### Calculated density of states near the Fermi level and work function for films that contain hafnium

The density of states near the Fermi level and work function of 13 films that contain hafnium were computed in SIESTA at the PBEsol level and are listed here. The crystal structures were relaxed beforehand with PBE.

```
crystal         crystal structure   film  DOS within 0.2 eV of the Fermi level (states/eV per atom)  work function (eV)
HfTiN2(11-20)               P-6m2  6.1 Å                                                       0.65               3.228
HfTiSi4(110)                 F222  8.5 Å                                                       0.63               3.859
ZrHfCN(11-20)                 R3m  9.8 Å                                                       0.38               2.885
HfTiN(010)                   Cmmm  7.5 Å                                                       0.95               3.147
HfTiC2(010)                  Pmmn  9.1 Å                                                       0.16               4.108
HfTi4N5(001)                 I4/m  4.3 Å                                                       0.41               2.394
ZrHf5N6(100)                 C2/m  4.8 Å                                                       0.66               3.325
ZrHf2MoC4(010)               C2/m  6.5 Å                                                       0.40               3.414
HfSi(100)                    Pnma  6.9 Å                                                       0.45               2.574
Hf4N3(100)                 I4/mmm  9.1 Å                                                       0.59               2.486
Hf2Ag(100)                 I4/mmm  4.8 Å                                                       1.29               3.302
HfNiSi2(100)               Pmn2_1  7.7 Å                                                       0.40               4.069
Hf2Nb3(010)                  Fmmm  9.8 Å                                                       1.48               3.860
```

No clear link between the density of states near the Fermi level and the work function appears in these data. Of the crystals listed, 6 contain nitrogen. Their mean work function is 2.911 eV, while that of the others is 3.598 eV. The work function ranges from 2.394 eV for HfTi4N5(001) to 4.108 eV for HfTiC2(010).